The following table gives the density of states near the Fermi level, change in volume per atom and distance to the site's neighbours of 8 point defects in crystals that contain tin. Every value in it was calculated with PBEsol in GPAW 26.7.0.

| crystal | crystal structure | defect | DOS within 0.4 eV of the Fermi level (states/eV per atom) | change in volume (%) | mean distance to neighbours (Å) |
|---|---|---|---|---|---|
| AuSn4 | Ccce | 25% Pt | 0.41 | -1.310 | 2.794 |
| Ge3Sn | P3m1 | 11.1% P | 0.17 | -1.330 | 2.514 |
| Ge5Sn7 | Cm | 14.3% As | 0.25 | -2.167 | 2.584 |
| Ge5Sn | Imm2 | 4% As, +1.6% biaxial strain in the (100) plane | 0.13 | 0.383 | 2.603 |
| Si2GeSn | P3m1 | 25% Bi | 0.22 | 1.742 | 2.690 |
| LiCdSn | P6_3/mmc | 16.7% Zn | 0.32 | -2.932 | 2.620 |
| CuAuSn2 | P3m1 | 5.56% In | 0.32 | -0.305 | 2.736 |
| GeSn | Pm | 6.25% P | 0.13 | -0.309 | 2.556 |

- The distance to the site's neighbours ranges from 2.514 Å for Ge3Sn with 11.1% P up to 2.794 Å for AuSn4 with 25% Pt.
- If I compare two crystals from the table, the one with the larger distance to the site's neighbours more often than not has the higher density of states near the Fermi level.
- Compare Ge5Sn with 4% As and Ge3Sn with 11.1% P. The distance to the site's neighbours is 2.603 Å for Ge5Sn with 4% As and 2.514 Å for Ge3Sn with 11.1% P, the density of states near the Fermi level 0.13 states/eV per atom and 0.17 states/eV per atom. Here the crystal with the larger distance to the site's neighbours has the lower density of states near the Fermi level, contrary to the trend.